Calculated values of electron affinity, ionisation energy and minimum direct gap are given below for 18 films with (100) faces. All were obtained with PBE0@PBE using GPAW. All crystal structures had first been relaxed with r2SCAN before the values were calculated.

```
crystal         crystal structure             film  electron affinity (eV)  ionisation energy (eV)  minimum direct gap (eV)
Pb2SeS(100)                Pmn2_1            4.3 Å                    2.68                    5.61                      3.1
HfO2(100)                  rutile           12.0 Å                    2.58                    9.32                      6.7
SiGe(100)                    Ama2  3.9 Å, H-capped                    2.24                    5.72                      3.5
ZnCdTe2(100)               Pmn2_1            4.5 Å                    2.60                    6.47                      3.9
BaCdAsF(100)               P4/nmm            8.8 Å                    2.05                    4.24                      2.2
AlGaInN3(100)                P2_1            9.8 Å                    3.43                    6.61                      3.2
PbSbS2Br(100)                C2/m            6.8 Å                    4.22                    6.08                      2.1
Mg5Te3Se2(100)               C2/m           18.3 Å                    3.45                    5.99                      2.5
BaZrO3(100)                I4/mcm            9.0 Å                    1.42                    7.42                      6.1
KHF2(100)                  I4/mcm           14.0 Å                    0.68                   10.45                      9.8
SiGeO4(100)                  Cmmm           12.3 Å                    4.13                    9.83                      5.7
GaB2As3(100)                 Imm2            3.6 Å                    3.15                    6.07                      3.1
K2HBrO(100)                P2_1/m           19.0 Å                    0.53                    6.23                      5.7
InHO2(100)                 Pmn2_1           10.0 Å                    4.15                    8.16                      4.1
HfNbNO3(100)                 P2_1            5.0 Å                    3.68                    8.21                      4.7
Ag3PS4(100)                Pmn2_1            3.8 Å                    2.93                    6.41                      3.6
CaSO4(100)                   Cmcm            3.5 Å                    1.24                    8.85                      7.6
MgSb2O6(100)             P4_2/mnm            7.1 Å                    5.64                    9.89                      4.3
```

Where the minimum direct gap is larger, the ionisation energy is, as a rule, higher too. An exception is formed by BaZrO3(100) and MgSb2O6(100): the minimum direct gap of BaZrO3(100) (6.1 eV) is larger than that of MgSb2O6(100) (4.3 eV), yet its ionisation energy (7.42 eV) is lower than that of MgSb2O6(100) (9.89 eV).

For Pb2SeS(100) relative to PbSbS2Br(100), too, the tendency is not observed. With 3.1 eV against 2.1 eV, the minimum direct gap of Pb2SeS(100) is larger, whereas its ionisation energy of 5.61 eV is lower than the value of 6.08 eV found for PbSbS2Br(100). Of all entries, the minimum direct gap is largest for KHF2(100) (9.8 eV) and smallest for PbSbS2Br(100) (2.1 eV).